## Computed bulk modulus and volume per atom of crystals that contain tellurium

Calculations with PBE in SIESTA 5.4.2 supply the bulk modulus and volume per atom of 8 crystals that contain tellurium, and the table collects the results.

```
crystal,structure,bulk modulus (GPa),volume per atom (Å³)
K4SnTe4,P-43m,13,42.8
MgCd2HgTe4,Cm,38,35.5
Ga2HgTe4,I-4,26,33.9
Hg2TeSe,P-4m2,43,33.8
SnTe,rock salt,46,33.2
CdPbTe2,C2/m,46,32.1
ZnCd4TeSe4,R3m,44,30.3
Al2Te3,R-3c,53,27.9
```

K4SnTe4 stands out with a volume per atom of 42.8 Å³, the largest in the table, while the volume per atom of Al2Te3, at 27.9 Å³, is the smallest. The table suggests that the volume per atom runs against the bulk modulus, so that a higher bulk modulus generally goes along with a smaller volume per atom. A counterexample is provided by SnTe, whose bulk modulus of 46 GPa is higher than the 44 GPa of ZnCd4TeSe4, while its volume per atom (33.2 Å³) is nevertheless larger than the 30.3 Å³ of ZnCd4TeSe4.